**Films with (110) faces: ionisation energy and band gap**

Calculated ionisation energy and band gap of 20 films with (110) faces are given below. Method: HSE06@PBE. Program: GPAW. All crystal structures come from a prior relaxation with LDA.

| crystal | crystal structure | film | ionisation energy (eV) | band gap (eV) |
|---|---|---|---|---|
| SiO2(110) | C222_1 | 12.9 Å | 8.12 | 4.16 |
| CsKO(110) | half-Heusler | 11.7 Å | 3.34 | 2.32 |
| SrO(110) | rock salt | 3.6 Å | 4.38 | 3.18 |
| ZrHfO4(110) | I4_1/a | 3.5 Å | 7.14 | 5.52 |
| CdO(110) | – | 14 Å, Cd at the surface | 6.81 | 1.02 |
| ZnTe(110) | zinc blende | 6.4 Å | 5.62 | 2.10 |
| RbBr(110) | CsCl type | 16.8 Å | 6.05 | 4.98 |
| AgGaS2(110) | I-42d | 5.9 Å | 6.78 | 2.69 |
| ZrO2(110) | I4_1/amd | 4.2 Å | 6.48 | 4.77 |
| PbSe(110) | rock salt | 8.7 Å | 4.91 | 1.50 |
| MgO(110) | zinc blende | 8.0 Å | 6.79 | 4.49 |
| AgInTe2(110) | I-42d | 4.5 Å | 5.80 | 2.29 |
| In3AsP2(110) | – | 12 Å, As at the surface | 5.29 | 1.64 |
| AlN(110) | zinc blende | 18.5 Å | 6.58 | 4.16 |
| Si2N2O(110) | Cmc2_1 | 18.7 Å | 7.67 | 5.31 |
| GaSb(110) | – | 9 Å, Sb at the surface | 4.76 | 1.04 |
| CdF2(110) | fluorite | 5.6 Å | 8.74 | 5.05 |
| MgZnO2(110) | P4/mmm | 10.5 Å | 5.80 | 3.19 |
| SrF2(110) | fluorite | 12.0 Å | 8.28 | 7.53 |
| GaPO4(110) | C222_1 | 9.7 Å | 9.41 | 5.97 |

Band gap and ionisation energy tend to rise together: where band gap is larger, ionisation energy is mostly higher. Compare SrO(110) and CdO(110): band gap 3.18 eV against 1.02 eV, ionisation energy 4.38 eV against 6.81 eV. Here the larger band gap comes with an ionisation energy that is lower. The highest ionisation energy belongs to GaPO4(110), at 9.41 eV. The lowest belongs to CsKO(110), at 3.34 eV. For CsKO(110) and AgInTe2(110), band gap is almost the same (2.32 eV, 2.29 eV), while ionisation energy is clearly not (3.34 eV, 5.80 eV).